## The mean nearest-neighbour distance, elastic constant C33 and elastic constant C12 of crystals of space group R-3m from calculations

We use CP2K 2026.2 with PBE+D3 to calculate the mean nearest-neighbour distance, elastic constant C33 and elastic constant C12 of 12 crystals of space group R-3m. The table shows the results.

```
crystal   mean nearest-neighbour distance (Å)  C33 (GPa)  C12 (GPa)
Cd                                      2.995       28.5      36.52
Al2TeSe2                                2.581       40.3      35.76
InP                                     2.407      139.1      34.59
Lu2BiAs                                 2.916      111.2      32.83
LiSbS2                                  2.709       73.0      30.17
P2Se3                                   2.573       34.5      27.67
LiAgF2                                  2.044      234.7      26.23
Sb2Se3                                  2.864       31.9      22.89
Bi2Se3                                  2.927       33.1      22.01
LiSbTe2                                 3.019       58.4      21.20
CsRbCl2                                 3.441       17.5       6.58
CsRbH2                                  3.075       18.5       4.46
```

The largest mean nearest-neighbour distance we find is that of CsRbCl2, 3.441 Å, and the smallest mean nearest-neighbour distance is that of LiAgF2, 2.044 Å. As a rule, the table shows a smaller mean nearest-neighbour distance for crystals whose elastic constant C33 is higher. The trend breaks for Lu2BiAs and P2Se3. Although the elastic constant C33 of Lu2BiAs is higher (111.2 GPa, compared with 34.5 GPa for P2Se3), the mean nearest-neighbour distance of Lu2BiAs is larger (2.916 Å, compared with 2.573 Å). LiSbTe2 and Sb2Se3 also break the trend. The elastic constant C33 of LiSbTe2 is higher (58.4 GPa versus 31.9 GPa), yet LiSbTe2 has a larger mean nearest-neighbour distance, 3.019 Å against 2.864 Å.